We begin with a table of 8 crystals of space group P3m1 and their maximum atomic spin moments. The values come from calculations with HSE06, carried out in VASP. The crystal structures were relaxed beforehand with PBEsol, a different method from the one used for these values. The column with the mean atomic mass is not calculated. Its values follow from the formula of each crystal.

| crystal | max. spin moment of an atom (μB) | mean atomic mass (u) |
|---|---|---|
| TiNbCrN3 | 2.7 | 39.13 |
| LiCrPBr | 3.3 | 42.45 |
| GdYO3 | 6.8 | 58.83 |
| Mn6TeSe4S | 4.5 | 67.10 |
| Mn2TeSe | 4.5 | 79.11 |
| CrCuTeSe | 3.3 | 80.53 |
| ZrHfVSe6 | 2.0 | 88.28 |
| MnBiSeS | 4.0 | 93.74 |

In this table the maximum atomic spin moment and the mean atomic mass show no clear relation to each other. The maximum atomic spin moment of GdYO3, 6.8 μB, is the largest in the table, while that of ZrHfVSe6, 2.0 μB, is the smallest.

These results do not establish that each crystal can be made. A few of them exist only as entries on paper.